The table lists the density and mean nearest-neighbour distance of 12 crystals that contain nickel, calculated with r2SCAN+rVV10 in VASP.

| crystal | structure | density (g/cm³) | mean nearest-neighbour distance (Å) |
|---|---|---|---|
| V2NiS4 | C2/m | 4.71 | 2.312 |
| Co2NiS4 | C2/m | 5.22 | 2.235 |
| Ni2RuSi6 | I4/mmm | 5.28 | 2.344 |
| NiSi | Pmmn | 6.41 | 2.330 |
| NiSe | P4/nmm | 6.49 | 2.332 |
| NiSe2 | Pbca | 7.02 | 2.441 |
| MnNi6Sn | P4/mmm | 9.26 | 2.515 |
| Ni2CuSn | F-43m | 9.62 | 2.561 |
| HfAlNi2 | Heusler | 9.83 | 2.607 |
| Co2NiIrGe4 | Pm | 10.02 | 2.360 |
| HfTaNi6 | P-6m2 | 12.14 | 2.494 |
| NiPt3 | Cu3Au type | 18.81 | 2.719 |

As a rule, the density is higher where the mean nearest-neighbour distance is larger. Compare MnNi6Sn with Co2NiIrGe4: the mean nearest-neighbour distance is 2.515 Å for MnNi6Sn and 2.360 Å for Co2NiIrGe4, while the density is 9.26 g/cm³ and 10.02 g/cm³. So the crystal with the larger mean nearest-neighbour distance here has the lower density. Of all entries, NiPt3 has the highest density, at 18.81 g/cm³, and V2NiS4 the lowest density, at 4.71 g/cm³.